Below are calculated values of the minimum direct gaps for 8 crystals that contain tantalum. The method throughout was PBEsol, run in CP2K. The crystal structures had been relaxed beforehand with PBE. Unlike the other columns, the mean atomic mass is not a computed quantity but follows from the formula.

| crystal | structure | mean atomic mass (u) | minimum direct gap (eV) |
|---|---|---|---|
| TaNb3N4 | Pmm2 | 64.5 | 0.61 |
| TaAg2SbO6 | R-3 | 61.4 | 1.49 |
| TaNbO5 | Imma | 50.6 | 2.01 |
| Ta3NbO10 | Pm | 56.8 | 2.42 |
| Ta2O5 | Cmmm | 63.1 | 2.79 |
| Li2TaNbO6 | R-3 | 38.4 | 2.96 |
| Sr2TaAlO6 | Fm-3m | 47.9 | 3.59 |
| NaTaO3 | Cmcm | 50.4 | 4.01 |

By and large, the minimum direct gap falls as the mean atomic mass rises. Crystals whose mean atomic mass is higher tend to have a minimum direct gap that is smaller. Compare Ta2O5 and TaNbO5. Although Ta2O5 has the higher mean atomic mass (63.1 u, with 50.6 u for TaNbO5), its minimum direct gap is larger, at 2.79 eV against 2.01 eV. Minimum direct gap runs from 0.61 eV for TaNb3N4 up to 4.01 eV for NaTaO3.